Computed electron affinity, ionisation energy and band gap across films with (110) faces

Calculated with HSE06 in Quantum ESPRESSO, the electron affinity, ionisation energy and band gap of 6 films with (110) faces are collected in the table below. All calculations use structures previously relaxed with PBEsol.

```
crystal    crystal structure             film  electron affinity (eV)  ionisation energy (eV)  band gap (eV)
Si(110)                 Ia-3  9.3 Å, H-capped                   3.857                    4.84           0.99
KHS(110)              Pmc2_1            4.1 Å                   1.111                    4.96           3.85
BP(110)          zinc blende           14.4 Å                   4.885                    6.05           1.16
AlP(110)         zinc blende            5.8 Å                   5.022                    6.07           1.05
RbBr(110)          rock salt           14.5 Å                   1.351                    6.25           4.90
NaCl(110)          rock salt           11.9 Å                   1.586                    7.18           5.59
```

At 7.18 eV, the ionisation energy of NaCl(110) is the highest in the set, and at 4.84 eV, that of Si(110) is the lowest. In most pairs, the crystal with the higher ionisation energy also has the larger band gap. AlP(110) and KHS(110) run against this tendency: AlP(110) has the higher ionisation energy (6.07 eV against 4.96 eV), yet its band gap is smaller, 1.05 eV against 3.85 eV.